Listed below are the shear modulus, volume per atom, density and formation energy of 13 crystals that contain phosphorus, as calculated with PET-MAD-S 1.6 in UPET.

\begin{tabular}{lrrrrr}
\hline
crystal & structure & shear modulus (GPa) & volume per atom (Å³) & density (g/cm³) & formation energy (eV/atom) \\
\hline
Li4CdP2 & R-3m & 24 & 19.2 & 2.50 & -0.6383 \\
Sr2Y2P2C & P-6m2 & 24 & 27.2 & 3.73 & -0.7128 \\
GaIn3Sb2P2 & Cmm2 & 27 & 28.6 & 5.23 & -0.2500 \\
In5As2P3 & C2 & 27 & 26.8 & 5.07 & -0.3757 \\
AlIn5As2P4 & Cm & 30 & 25.7 & 4.72 & -0.4109 \\
Ga2In2SbP3 & Fmm2 & 35 & 24.9 & 4.87 & -0.3302 \\
In4B2As3P3 & Cm & 41 & 21.3 & 5.18 & -0.1349 \\
AlGa5As4P2 & Pmm2 & 43 & 22.0 & 4.65 & -0.4894 \\
BeSnP2 & I-42d & 49 & 19.9 & 3.95 & -0.2940 \\
Al2Ga3InP3N3 & P31m & 63 & 15.8 & 4.48 & -0.5447 \\
TaNb3As4P4 & Cm & 81 & 17.2 & 7.12 & -0.6613 \\
TaVP2 & Pmm2 & 117 & 14.5 & 8.40 & -0.9312 \\
B4P3N & P-43m & 175 & 10.2 & 3.06 & -0.3366 \\
\hline
\end{tabular}

Crystals with a larger volume per atom mostly have a lower shear modulus, though not every pair follows this. Not every pair follows this. Ga2In2SbP3 has a larger volume per atom than Li4CdP2, 24.9 Å³ against 19.2 Å³, yet its shear modulus is higher: 35 GPa against 24 GPa.